The table lists the elastic constant C33 and density of 6 crystals of space group P3_221. All values were calculated with PBE+D3(BJ) in VASP.

```
crystal,C33 (GPa),density (g/cm³)
SiO2,104.6,2.63
Se,98.5,5.37
Te,87.1,6.61
HgSe,56.3,8.95
HgTe,52.2,8.97
HgS,50.0,8.11
```

HgTe has the highest density in the table, at 8.97 g/cm³. SiO2 has the lowest density, at 2.63 g/cm³. Crystals with a higher density tend to have a lower elastic constant C33. HgSe and HgS go against this. HgSe has the higher density (8.95 g/cm³ against 8.11 g/cm³), yet its elastic constant C33 is higher (56.3 GPa against 50.0 GPa).